### Lattice parameter b and band gap of crystals of space group Fmm2 that contain tin

The following table holds calculated lattice parameter b and band gap for 8 crystals of space group Fmm2 that contain tin. We run all calculations with HSE06 in the unnamed code.

```
crystal       b (Å)  band gap (eV)
Si3Ge4SnC8     6.42            2.4
SiGe4Sn3C8     6.66            2.2
CdCu2SnSe2S2   8.14            0.9
ZnCu2SnSe2S2   7.92            0.9
AlCu2Sn3       9.35            0.0
Co2Sn3Pb       9.02            0.0
Sn2Se3S        8.92            0.0
Co2SnPb3       9.12            0.0
```

Crystals with a larger lattice parameter b mostly have a smaller band gap. The lattice parameter b ranges from 6.42 Å for Si3Ge4SnC8 to 9.35 Å for AlCu2Sn3.